**Computed maximum atomic spin moment and density of states near the Fermi level for crystals that contain vanadium**

The following table gives maximum atomic spin moment and density of states near the Fermi level for 12 crystals that contain vanadium. The values were obtained with LDA, as implemented in VASP. Before these calculations, all structures had been relaxed with PBE+D3(BJ). Only the chemical formula is needed for the mean atomic mass, so it is not a result of the calculations.

```
crystal,max. spin moment of an atom (μB),mean atomic mass (u),DOS within 0.2 eV of the Fermi level (states/eV per atom)
VBiSe4 (Cm),0.0,95.97,0.571
VGaSe2S2 (Pm),0.0,57.12,0.515
VMo2Se3S3 (P3m1),0.2,63.99,0.339
VSeS (P6_3mc),0.5,53.99,0.786
VBiSe2S2 (P3m1),0.6,80.33,0.683
Ti2VSe4S2 (P3m1),0.7,58.52,0.455
VAlTe2Se2 (Pm),0.8,81.84,0.594
VPBr (P3m1),0.9,53.94,0.795
VPbSe3S (P3m1),1.2,87.85,0.642
VPtTe4 (P2/m),1.4,126.07,0.665
VBi2SbI2 (P-6m2),1.6,140.74,0.977
VCl3 (R-3),1.8,39.32,0.965
```

Of the crystals in the table, 8 contain selenium. Their mean maximum atomic spin moment is 0.5 μB, while the others average 1.4 μB. In general, the density of states near the Fermi level is higher where the maximum atomic spin moment is larger. The tendency fails for VAlTe2Se2 and VSeS. Although VAlTe2Se2 has the larger maximum atomic spin moment, 0.8 μB against 0.5 μB, its density of states near the Fermi level of 0.594 states/eV per atom is lower than the 0.786 states/eV per atom of VSeS.